**Films with (100) faces: calculated work function and density of states near the Fermi level**

This table collects calculated work function and density of states near the Fermi level for 15 films with (100) faces, obtained with LDA in CP2K 2026.2. The crystal structures had been relaxed beforehand with a different method, PBEsol.

| crystal | crystal structure | film | work function (eV) | DOS within 0.2 eV of the Fermi level (states/eV per atom) |
|---|---|---|---|---|
| ZrCoNiSi2(100) | I-4m2 | 5.6 Å | 4.71 | 0.995 |
| TiGe2(100) | Fddd | 6.2 Å | 4.05 | 0.857 |
| TiGa3(100) | I4/mmm | 3.8 Å | 4.28 | 0.850 |
| MnP(100) | Pnma | 7.7 Å | 4.88 | 0.763 |
| Ti4CN(100) | I-4m2 | 6.2 Å | 3.64 | 0.761 |
| MgMnGe(100) | P4/nmm | 7.7 Å | 4.24 | 0.750 |
| Tl2SnPbTe4(100) | C2/m | 7.4 Å | 4.59 | 0.742 |
| YCu2(100) | Imma | 6.4 Å | 3.98 | 0.738 |
| Ni3Sn2(100) | Pnma | 14.1 Å | 4.70 | 0.715 |
| TiSi2(100) | Fddd | 4.8 Å | 4.08 | 0.621 |
| MnAlGe(100) | P4/nmm | 9.6 Å | 4.57 | 0.550 |
| ZrSi(100) | Pnma | 10.4 Å | 3.00 | 0.535 |
| Al3InAs4(100) | I4/mmm | 13.4 Å | 4.70 | 0.533 |
| Ni4BiAs3(100) | Imm2 | 3.7 Å | 4.56 | 0.510 |
| SiGe2C(100) | Pmn2_1 | 9.3 Å | 4.53 | 0.263 |

No clear trend links the density of states near the Fermi level to the work function here. The highest density of states near the Fermi level in the table belongs to ZrCoNiSi2(100), at 0.995 states/eV per atom, and the lowest to SiGe2C(100), at 0.263 states/eV per atom. A similar density of states near the Fermi level does not imply a similar work function: ZrSi(100) and Al3InAs4(100) have densities of states near the Fermi level of 0.535 states/eV per atom and 0.533 states/eV per atom but work functions of 3.00 eV and 4.70 eV.